## Table of mean nearest-neighbour distance, band gap and effective electron mass: crystals that contain zinc

The following 12 crystals that contain zinc were calculated with WC in SIESTA 5.4.2, and the table reports their mean nearest-neighbour distance, band gap and effective electron mass. The mean atomic mass column follows from the formula of each crystal and is included for reference.

| crystal | mean nearest-neighbour distance (Å) | band gap (eV) | mean atomic mass (u) | electron mass (mₑ) |
|---|---|---|---|---|
| MgZn2Si3N6 (P31m) | 1.7870 | 0.987 | 26.9 | 0.248 |
| ZnCdSiO4 (Imma) | 1.8966 | 1.114 | 38.6 | 0.242 |
| ScZnAlO4 (R3m) | 1.9318 | 3.341 | 28.8 | 0.400 |
| Zn2Al3GaO8 (R-3m) | 1.9362 | 3.573 | 29.2 | 0.312 |
| MgZn3O4 (Amm2) | 1.9441 | 1.380 | 35.6 | 0.221 |
| Zn2AlInO5 (P6_3/mmc) | 1.9544 | 1.705 | 39.2 | 0.249 |
| Ca2Zn2SO3 (Pmm2) | 2.2081 | 1.346 | 36.4 | 0.286 |
| MgZn2CdSeS3 (Cm) | 2.3862 | 1.837 | 55.3 | 0.163 |
| Ca2Zn2S3O (Pmm2) | 2.4204 | 1.641 | 40.4 | 0.269 |
| MgZn2Se3 (Imm2) | 2.4841 | 1.692 | 65.3 | 0.127 |
| Zn2AsI (R3m) | 2.4877 | 0.321 | 83.1 | 0.073 |
| Mg2Zn3CdSe6 (P3m1) | 2.5069 | 1.165 | 69.2 | 0.117 |

The effective electron masses range from 0.073 mₑ for Zn2AsI to 0.400 mₑ for ScZnAlO4. Crystals with a higher mean atomic mass tend to have a smaller effective electron mass, although the trend is not without exceptions. The trend does not hold for Ca2Zn2S3O and MgZn3O4. Although the mean atomic mass of Ca2Zn2S3O is higher (40.4 u compared with 35.6 u), its effective electron mass of 0.269 mₑ is larger than the 0.221 mₑ of MgZn3O4. Splitting the table by whether the crystals contain oxygen gives mean effective electron masses of 0.283 mₑ for those 7 and 0.146 mₑ for the rest.

With WC, calculated band gaps usually fall below the measured values.